The table lists the electron affinity, minimum direct gap and ionisation energy of 17 films that contain phosphorus. All values were calculated with SCAN in VASP 6.6.1. Before these calculations, all structures had been relaxed with r2SCAN.

```
crystal	crystal structure	film	electron affinity (eV)	minimum direct gap (eV)	ionisation energy (eV)
B3AsP2(11-20)	P3m1	9.8 Å	4.942	1.116	5.64
B3P2N(100)	Imm2	7.5 Å	4.639	1.499	5.84
AlP(110)	zinc blende	9.7 Å	4.591	1.602	5.98
In2AsP(11-20)	R3m	6.3 Å	4.471	1.105	5.26
MgGeP2(110)	I-42d	8.2 Å	4.375	1.256	5.60
Ag3PSe4(100)	Pmn2_1	15.7 Å	4.333	1.292	5.53
Al5AsP4(100)	Imm2	7.8 Å	4.222	1.792	5.96
Al5As3P2(100)	I-4m2	7.9 Å	4.216	1.973	5.73
B6P(0001)	R-3m	7.9 Å	4.197	1.556	5.71
Al2BAsP2(100)	Imm2	3.7 Å	3.836	2.248	5.98
AlIn2AsP2(010)	Cm	8.2 Å	3.827	1.786	5.51
AlIn2As2P(010)	Imm2	12.5 Å	3.808	1.344	5.15
Al6SbAs3P2(010)	Cm	12.1 Å	3.765	1.787	5.47
Al4GaAsP4(11-20)	R3m	3.9 Å	3.693	2.529	6.16
AlGa2As2P(010)	Cm	4.0 Å	3.654	2.243	5.70
In3SbAsP(010)	Cm	4.4 Å	3.591	1.757	5.23
BiPO4(001)	Cmcm	14.4 Å	3.363	4.175	7.54
```

The largest electron affinity in the table is that of B3AsP2(11-20). The smallest is that of BiPO4(001). A larger minimum direct gap usually means a smaller electron affinity in this table. The link is a tendency, not an exact one. An exception appears with Al2BAsP2(100) and In3SbAsP(010). Of the two, Al2BAsP2(100) has the larger minimum direct gap: 2.248 eV versus 1.757 eV. Its electron affinity, however, is larger: 3.836 eV versus 3.591 eV.